### Crystals that contain oxygen: band gaps

For 11 crystals that contain oxygen we computed the band gaps at the GLLB-SC level in GPAW. The results are given in the following table. We took structures that had already been relaxed with HSE06. The mean atomic mass in the table comes straight from the formula, not from the calculations.

<table>
<tr><th>crystal</th><th>structure</th><th>mean atomic mass (u)</th><th>band gap (eV)</th></tr>
<tr><td>WO3</td><td>P6/mmm</td><td>57.96</td><td>2.196</td></tr>
<tr><td>BaTiO3</td><td>P4mm</td><td>46.64</td><td>3.863</td></tr>
<tr><td>ZrTiO4</td><td>Pmma</td><td>33.85</td><td>4.250</td></tr>
<tr><td>In2Ge2O7</td><td>C2/m</td><td>44.26</td><td>4.436</td></tr>
<tr><td>ScVO4</td><td>I4_1/amd</td><td>26.65</td><td>4.654</td></tr>
<tr><td>Sr2TaAlO6</td><td>Fm-3m</td><td>47.92</td><td>6.290</td></tr>
<tr><td>YTaO4</td><td>P2/c</td><td>55.64</td><td>6.823</td></tr>
<tr><td>Zr3SnO8</td><td>Cm</td><td>43.36</td><td>6.855</td></tr>
<tr><td>CaSiO3</td><td>cubic perovskite</td><td>23.23</td><td>7.350</td></tr>
<tr><td>Na2CO3</td><td>P6_3/mcm</td><td>17.66</td><td>7.904</td></tr>
<tr><td>SiO2</td><td>P6_3/mmc</td><td>20.03</td><td>10.178</td></tr>
</table>

Of all the crystals listed, SiO2 has the largest band gap at 10.178 eV, while WO3 has the smallest at 2.196 eV. Broadly speaking, the crystals whose band gap is larger are the ones whose mean atomic mass is lower. For YTaO4 against ZrTiO4 it works the other way: the larger band gap belongs to YTaO4 (6.823 eV against 4.250 eV), but the mean atomic mass of YTaO4 is higher (55.64 u against 33.85 u). We see this again when comparing Sr2TaAlO6 with In2Ge2O7. The band gap is 6.290 eV for Sr2TaAlO6 and 4.436 eV for In2Ge2O7, and the mean atomic mass is 47.92 u and 44.26 u respectively, so Sr2TaAlO6 combines the larger band gap with the higher mean atomic mass of the two.